### A table of point defects in crystals that contain nickel with their change in volume per atom, distance to the site's neighbours and density of states near the Fermi level

Below are the change in volume per atom, distance to the site's neighbours and density of states near the Fermi level of 17 point defects in crystals that contain nickel. We calculated them with PBEsol, using the unnamed plane-wave code.

```json
[
  {"crystal": "Ni3S4", "crystal structure": "Fd-3m", "defect": "Co-doped, cell of 28 atoms", "change in volume (%)": -0.5, "mean distance to neighbours (Å)": 2.22, "DOS within 0.4 eV of the Fermi level (states/eV per atom)": 0.6},
  {"crystal": "NiB", "crystal structure": "Cmcm", "defect": "Ag-doped, cell of 24 atoms", "change in volume (%)": 3.9, "mean distance to neighbours (Å)": 2.28, "DOS within 0.4 eV of the Fermi level (states/eV per atom)": 0.3},
  {"crystal": "NiS", "crystal structure": "R3m", "defect": "16.7% Cu", "change in volume (%)": 2.1, "mean distance to neighbours (Å)": 2.40, "DOS within 0.4 eV of the Fermi level (states/eV per atom)": 0.6},
  {"crystal": "Ca2NiH4", "crystal structure": "Cmmm", "defect": "Li-doped, cell of 28 atoms", "change in volume (%)": -2.2, "mean distance to neighbours (Å)": 2.44, "DOS within 0.4 eV of the Fermi level (states/eV per atom)": 0.3},
  {"crystal": "CoNi3Si4", "crystal structure": "Pm", "defect": "Fe-doped, +2% biaxial strain in the (100) plane, cell of 32 atoms", "change in volume (%)": 0.0, "mean distance to neighbours (Å)": 2.46, "DOS within 0.4 eV of the Fermi level (states/eV per atom)": 0.3},
  {"crystal": "FeNi", "crystal structure": "C2", "defect": "8.33% Co", "change in volume (%)": -0.3, "mean distance to neighbours (Å)": 2.47, "DOS within 0.4 eV of the Fermi level (states/eV per atom)": 1.0},
  {"crystal": "Ni4W", "crystal structure": "I4/m", "defect": "16.7% Mo", "change in volume (%)": -0.1, "mean distance to neighbours (Å)": 2.52, "DOS within 0.4 eV of the Fermi level (states/eV per atom)": 1.0},
  {"crystal": "Ni2Cu3", "crystal structure": "R-3m", "defect": "12.5% Pt", "change in volume (%)": 2.6, "mean distance to neighbours (Å)": 2.53, "DOS within 0.4 eV of the Fermi level (states/eV per atom)": 0.8},
  {"crystal": "Ni3Cu3Sb2", "crystal structure": "P-4m2", "defect": "12.5% Si", "change in volume (%)": -1.9, "mean distance to neighbours (Å)": 2.54, "DOS within 0.4 eV of the Fermi level (states/eV per atom)": 0.5},
  {"crystal": "Al5Ni2Cu3", "crystal structure": "Cm", "defect": "16.7% Co", "change in volume (%)": -0.1, "mean distance to neighbours (Å)": 2.56, "DOS within 0.4 eV of the Fermi level (states/eV per atom)": 0.3},
  {"crystal": "Ni3IrSi3Ge", "crystal structure": "Pm", "defect": "16.7% Sb", "change in volume (%)": 4.8, "mean distance to neighbours (Å)": 2.62, "DOS within 0.4 eV of the Fermi level (states/eV per atom)": 0.3},
  {"crystal": "Ni2Pt2Si3Ge", "crystal structure": "Pm", "defect": "12.5% Pd", "change in volume (%)": -0.2, "mean distance to neighbours (Å)": 2.63, "DOS within 0.4 eV of the Fermi level (states/eV per atom)": 0.3},
  {"crystal": "Fe2Ni3Pt3", "crystal structure": "Pmm2", "defect": "8.33% Pd", "change in volume (%)": -0.2, "mean distance to neighbours (Å)": 2.64, "DOS within 0.4 eV of the Fermi level (states/eV per atom)": 0.9},
  {"crystal": "NiPt3SiGe3", "crystal structure": "Pm", "defect": "8.33% Pd", "change in volume (%)": -0.1, "mean distance to neighbours (Å)": 2.70, "DOS within 0.4 eV of the Fermi level (states/eV per atom)": 0.3},
  {"crystal": "Al3Ni2", "crystal structure": "P-3m1", "defect": "Hg-doped, cell of 30 atoms", "change in volume (%)": 1.5, "mean distance to neighbours (Å)": 2.73, "DOS within 0.4 eV of the Fermi level (states/eV per atom)": 0.3},
  {"crystal": "Al4CoNiPt2", "crystal structure": "Amm2", "defect": "25% Cu, +1.5% biaxial strain in the (001) plane", "change in volume (%)": -1.2, "mean distance to neighbours (Å)": 2.74, "DOS within 0.4 eV of the Fermi level (states/eV per atom)": 0.5},
  {"crystal": "HfNi2Si2", "crystal structure": "I4/mmm", "defect": "W-doped, cell of 45 atoms", "change in volume (%)": -1.0, "mean distance to neighbours (Å)": 2.92, "DOS within 0.4 eV of the Fermi level (states/eV per atom)": 0.5}
]
```

The largest change in volume per atom belongs to Ni3IrSi3Ge with 16.7% Sb, with 4.8 %. The smallest change in volume per atom belongs to Li-doped Ca2NiH4, with -2.2 %. The density of states near the Fermi level says little about the change in volume per atom here. The two do not follow each other in any clear way.